This table holds calculated volume per atom and density for 9 crystals of space group P6/mmm. The method was SevenNet-0, and the program was SevenNet.

```
crystal  volume per atom (Å³)  density (g/cm³)
SnSb                     28.9            6.912
PrHg2                    26.5           11.342
LaGa2                    24.1            6.395
YGa2                     21.2            5.969
YbPd5                    18.2           10.700
ScGa2                    17.8            5.726
CoSn                     17.1            8.606
YCo5                     13.8            7.667
CaNi5                    13.6            6.764
```

Knowing the volume per atom of a crystal here says little about its density. For reference: density equals mean atomic mass divided by volume per atom, times 1.6605 to go from u/Å³ to g/cm³. The volume per atom rises at every step of ScGa2 17.8 Å³, YGa2 21.2 Å³, LaGa2 24.1 Å³, where a single element is replaced by the next one down its group. At the ends of the volume per atom range stand CaNi5, with 13.6 Å³, and SnSb, with 28.9 Å³.